# Overview of the calculated density and mean nearest-neighbour distance of crystals of two elements

The table reports density and mean nearest-neighbour distance for 7 crystals of two elements. These values were not measured but calculated, with MEAM in LAMMPS. The column of mean atomic masses is given by the formula of each crystal rather than by the calculations.

```
crystal,density (g/cm³),mean atomic mass (u),mean nearest-neighbour distance (Å)
CoPt2 (I4/mmm),17.72,149.70,2.67
NiPt (P2),16.08,126.89,2.60
TiPt (R-3m),12.68,121.47,2.79
CoNi (Imma),8.87,58.81,2.49
NbFe3 (Fm-3m),8.26,65.11,2.57
TiCo (WC type),6.74,53.40,2.53
TiN (P6_3/mmc),5.30,30.94,2.11
```

The largest mean nearest-neighbour distance in the table is found for TiPt (2.79 Å), and the smallest mean nearest-neighbour distance for TiN (2.11 Å). Crystals with a larger mean nearest-neighbour distance tend to have a higher mean atomic mass as well. Counter to the trend, TiPt shows a mean atomic mass of 121.47 u, which is lower than the 149.70 u found for CoPt2, even though TiPt has the larger mean nearest-neighbour distance (2.79 Å against 2.67 Å).